For 15 crystals that contain nitrogen, densities of states near the Fermi level were calculated with r2SCAN in VASP and are tabulated below. Geometries come from an earlier relaxation with PBE+D3(BJ). The mean atomic mass is not a calculated result but follows from the formula.

```json
[
  {"crystal": "ScB3N4", "structure": "Pmm2", "mean atomic mass (u)": 17, "DOS within 0.2 eV of the Fermi level (states/eV per atom)": 0.09},
  {"crystal": "GaB3P2N2", "structure": "P3m1", "mean atomic mass (u)": 24, "DOS within 0.2 eV of the Fermi level (states/eV per atom)": 0.20},
  {"crystal": "LiVBrN", "structure": "P-6m2", "mean atomic mass (u)": 38, "DOS within 0.2 eV of the Fermi level (states/eV per atom)": 0.21},
  {"crystal": "InB3P2N2", "structure": "P3m1", "mean atomic mass (u)": 30, "DOS within 0.2 eV of the Fermi level (states/eV per atom)": 0.27},
  {"crystal": "WPbSe2N2", "structure": "P4mm", "mean atomic mass (u)": 96, "DOS within 0.2 eV of the Fermi level (states/eV per atom)": 0.29},
  {"crystal": "ZnSiN2", "structure": "P-6m2", "mean atomic mass (u)": 30, "DOS within 0.2 eV of the Fermi level (states/eV per atom)": 0.25},
  {"crystal": "InB3N4", "structure": "Pmm2", "mean atomic mass (u)": 25, "DOS within 0.2 eV of the Fermi level (states/eV per atom)": 0.11},
  {"crystal": "AlB3P2N2", "structure": "P3m1", "mean atomic mass (u)": 19, "DOS within 0.2 eV of the Fermi level (states/eV per atom)": 0.21},
  {"crystal": "B3SbN4", "structure": "Pmm2", "mean atomic mass (u)": 26, "DOS within 0.2 eV of the Fermi level (states/eV per atom)": 0.21},
  {"crystal": "ScNbI2N2", "structure": "P-6m2", "mean atomic mass (u)": 70, "DOS within 0.2 eV of the Fermi level (states/eV per atom)": 0.59},
  {"crystal": "TaMoBr2N2", "structure": "P-6m2", "mean atomic mass (u)": 77, "DOS within 0.2 eV of the Fermi level (states/eV per atom)": 0.71},
  {"crystal": "WMoBr2N2", "structure": "P-6m2", "mean atomic mass (u)": 78, "DOS within 0.2 eV of the Fermi level (states/eV per atom)": 0.73},
  {"crystal": "WSnSe2N2", "structure": "P4mm", "mean atomic mass (u)": 81, "DOS within 0.2 eV of the Fermi level (states/eV per atom)": 0.38},
  {"crystal": "TaMoI2N2", "structure": "P-6m2", "mean atomic mass (u)": 93, "DOS within 0.2 eV of the Fermi level (states/eV per atom)": 0.66},
  {"crystal": "ZnSnN2", "structure": "P-6m2", "mean atomic mass (u)": 53, "DOS within 0.2 eV of the Fermi level (states/eV per atom)": 0.23}
]
```

Among these crystals, WMoBr2N2 shows the highest density of states near the Fermi level and ScB3N4 the lowest, with 0.73 states/eV per atom and 0.09 states/eV per atom. Mean atomic mass and density of states near the Fermi level tend to increase together across the table. Counter to this, the density of states near the Fermi level of WPbSe2N2 (0.29 states/eV per atom) is lower than that of TaMoBr2N2 (0.71 states/eV per atom), although WPbSe2N2 has the higher mean atomic mass (96 u against 77 u). InB3N4 and AlB3P2N2 also deviate, since InB3N4 has the higher mean atomic mass (25 u vs. 19 u) but the lower density of states near the Fermi level (0.11 states/eV per atom vs. 0.21 states/eV per atom). The density of states near the Fermi level is not monotonic down the group (AlB3P2N2 0.21 states/eV per atom, GaB3P2N2 0.20 states/eV per atom, InB3P2N2 0.27 states/eV per atom).